### Films with (0001) faces: band gap and ionisation energy

Here we have calculated the band gap and ionisation energy for 7 films with (0001) faces, using r2SCAN as the method and VASP as the program, and collected the results in a table. For these calculations we started from crystal structures that had been relaxed with PBEsol.

| crystal | crystal structure | film | band gap (eV) | ionisation energy (eV) |
|---|---|---|---|---|
| Lu2O3(0001) | P-3m1 | 5.6 Å | 4.43 | 7.0 |
| La2O3(0001) | P-3m1 | 18.1 Å | 4.37 | 5.7 |
| SiO2(0001) | P3_121 | 10.9 Å | 4.25 | 8.7 |
| Al2O3(0001) | R-3c | 4.3 Å | 4.06 | 5.8 |
| Bi2O3(0001) | R-3c | 6.9 Å | 2.45 | 4.2 |
| Na3P(0001) | P6_3/mmc | 17.5 Å | 0.92 | 2.7 |
| Rh2O3(0001) | R-3c | 4.6 Å | 0.25 | 5.0 |

Of all the crystals listed, Lu2O3(0001) has the largest band gap (4.43 eV) and Rh2O3(0001) the smallest (0.25 eV). The ionisation energy and the band gap generally go up together here: where the ionisation energy is higher, the band gap is usually larger too. An exception can be found in SiO2(0001) and Lu2O3(0001). With 8.7 eV, SiO2(0001) has a higher ionisation energy than Lu2O3(0001) with 7.0 eV, yet its band gap (4.25 eV) is smaller than the band gap of Lu2O3(0001) (4.43 eV).